For 9 crystals that contain oxygen, the table gives the band gap, volume per atom and formation energy as calculated with r2SCAN+D4 in the unnamed code. Unlike the other columns, the mean atomic mass follows directly from the formula.

| crystal | structure | band gap (eV) | volume per atom (Å³) | formation energy (eV/atom) | mean atomic mass (u) |
|---|---|---|---|---|---|
| Ga2O3 | Cmcm | 2.390 | 9.1 | -1.8706 | 37 |
| InAu3O2 | Cmme | 0.000 | 18.7 | -0.1206 | 123 |
| Be4SO3 | P-43m | 3.346 | 8.5 | -2.3028 | 15 |
| Na2SO4 | Fddd | 6.002 | 12.3 | -2.0147 | 20 |
| GaAgO2 | P3m1 | 0.000 | 13.1 | -1.1125 | 52 |
| LiBiO3 | R-3 | 1.753 | 12.3 | -1.3398 | 53 |
| InCu3O2 | Cmme | 0.000 | 14.9 | -0.4774 | 56 |
| InAg3O2 | Cmme | 0.000 | 18.0 | -0.2457 | 78 |
| SrCd2O3 | Immm | 0.536 | 14.8 | -1.7923 | 60 |

Of all entries, InAu3O2 has the highest formation energy and Be4SO3 the lowest formation energy, with -0.1206 eV/atom and -2.3028 eV/atom. In general, the formation energy is lower for crystals whose band gap is larger. Compared with Be4SO3, Na2SO4 has the larger band gap (6.002 eV against 3.346 eV), yet its formation energy is higher, at -2.0147 eV/atom against -2.3028 eV/atom. The mean formation energy is -0.2812 eV/atom for the 3 crystals that contain indium and -1.7388 eV/atom for the others.